### Crystals that contain cadmium: mean nearest-neighbour distance, minimum direct gap and minimum optical phonon frequency

Below you will find 11 crystals that contain cadmium, each with its mean nearest-neighbour distance, minimum direct gap and minimum optical phonon frequency. These numbers were calculated, not measured: the method is r2SCAN, and the program is the unnamed code.

| crystal | structure | mean nearest-neighbour distance (Å) | minimum direct gap (eV) | min. optical phonon at Γ (cm⁻¹) |
|---|---|---|---|---|
| CdSe | NiAs type | 2.8556 | 0.58 | 57.17 |
| TiCdCu2S4 | I-42m | 2.3252 | 1.01 | 62.27 |
| Cd4Te3Se | P-4m2 | 2.7778 | 1.03 | 32.64 |
| BeCd4Se5 | I-4 | 2.4508 | 1.49 | 52.42 |
| ZnCd3S4 | P-43m | 2.4248 | 1.74 | 54.47 |
| Ti2CdGeO6 | R3 | 1.9410 | 1.93 | 113.37 |
| CdO2 | Pa-3 | 1.7603 | 1.95 | 81.16 |
| MgCd2SeS2 | Imm2 | 2.4993 | 2.07 | 53.28 |
| MgCdS2 | I-42d | 2.4730 | 2.71 | 67.62 |
| Mg2ZnCdO4 | P4mm | 2.0903 | 2.82 | 96.40 |
| CdF2 | fluorite | 2.3333 | 4.31 | 223.71 |

There is a tendency here: a higher minimum optical phonon frequency usually goes along with a smaller mean nearest-neighbour distance. The trend is not followed by CdSe and BeCd4Se5. The minimum optical phonon frequency of CdSe is higher (57.17 cm⁻¹, against 52.42 cm⁻¹ for BeCd4Se5), while the mean nearest-neighbour distance of CdSe, at 2.8556 Å, is larger than the 2.4508 Å of BeCd4Se5.

Calculations of this kind say nothing about whether each of these crystals can be made, and some of them exist only on paper.